Crystals that contain germanium compared by longitudinal speed of sound, transverse speed of sound and density

We calculated the longitudinal speed of sound, transverse speed of sound and density of 18 crystals that contain germanium with SevenNet-l3i5, using SevenNet, and collected the results in the table below.

| crystal | longitudinal speed of sound (km/s) | transverse speed of sound (km/s) | density (g/cm³) |
|---|---|---|---|
| ZrSi2Ge2C (Imm2) | 4.416 | 1.42 | 4.48 |
| CdCu2GeTe4 (Ama2) | 3.358 | 1.64 | 5.80 |
| GeSn (wurtzite) | 3.781 | 1.74 | 5.45 |
| SiGeSn2 (R3m) | 4.014 | 1.92 | 4.99 |
| Pt2Ru2SiGe (R3m) | 4.697 | 2.06 | 12.02 |
| TiGe2S2O4 (P1) | 3.864 | 2.29 | 3.17 |
| Ni5GeAs (P4/mmm) | 5.228 | 2.48 | 8.52 |
| Ru8Si7Ge (R3) | 4.898 | 2.56 | 8.27 |
| HfGeSn2O8 (Pm) | 5.749 | 2.59 | 6.35 |
| SiGe5 (P2/m) | 4.878 | 2.60 | 4.69 |
| Si2GeSnO8 (C2) | 3.702 | 2.64 | 3.19 |
| Si5Ge6Sn (P3m1) | 5.104 | 2.68 | 4.14 |
| Si3Ge2Sn (P3m1) | 5.213 | 2.85 | 4.07 |
| Fe2Si3Ge (I4mm) | 6.178 | 3.05 | 5.72 |
| HfGeO4 (I4_1/amd) | 6.587 | 3.45 | 7.38 |
| ZrTiGe2O6 (P4/mmm) | 7.137 | 3.54 | 4.82 |
| Si4GeSnN8 (P1) | 8.866 | 4.80 | 4.47 |
| SiGe5N8 (R-3m) | 8.492 | 5.03 | 6.00 |

For this set of crystals, knowing the density tells us little about the longitudinal speed of sound. The highest density in the table belongs to Pt2Ru2SiGe (12.02 g/cm³), and the lowest to TiGe2S2O4 (3.17 g/cm³). CdCu2GeTe4 and Fe2Si3Ge have nearly the same density (5.80 g/cm³ and 5.72 g/cm³), but clearly different longitudinal speeds of sound: 3.358 km/s for CdCu2GeTe4 and 6.178 km/s for Fe2Si3Ge.